Using VASP 6.6.1 with PW91, the band gaps were calculated for 12 crystals that contain tin. The table shows the results. The crystal structures were relaxed beforehand with PBEsol, a different method from the one used for these values. The mean atomic mass is not a result of the calculations. It follows directly from the formula.

| crystal | structure | band gap (eV) | mean atomic mass (u) |
|---|---|---|---|
| Zr2HfSnO8 | I-4 | 3.819 | 50.64 |
| ZrSnO4 | I4_1/a | 3.339 | 45.66 |
| SnSiO4 | C222_1 | 3.074 | 35.13 |
| Na8TiSn3O12 | C2 | 2.904 | 32.50 |
| SnSiO4 | P-42_1m | 2.113 | 35.13 |
| Zr2AuIrSn2 | R3m | 1.167 | 134.84 |
| Sn3N4 | P31c | 0.366 | 58.88 |
| Hg3Sn | C2/m | 0.000 | 180.12 |
| Ti12In2TlSn | P-6m2 | 0.000 | 70.45 |
| Ni3Sn2S2 | R-3m | 0.000 | 68.23 |
| CuAg2Sn | P2_1/m | 0.000 | 99.50 |
| Cu5Au3Sn8 | P-3m1 | 0.000 | 116.14 |

On the whole, the mean atomic mass is lower where the band gap is larger. Against this tendency, Zr2AuIrSn2 has a larger band gap than Ni3Sn2S2 (1.167 eV against 0.000 eV) and still a higher mean atomic mass (134.84 u against 68.23 u). The 5 crystals that contain oxygen have a mean band gap of 3.050 eV. For the others, the mean is 0.219 eV.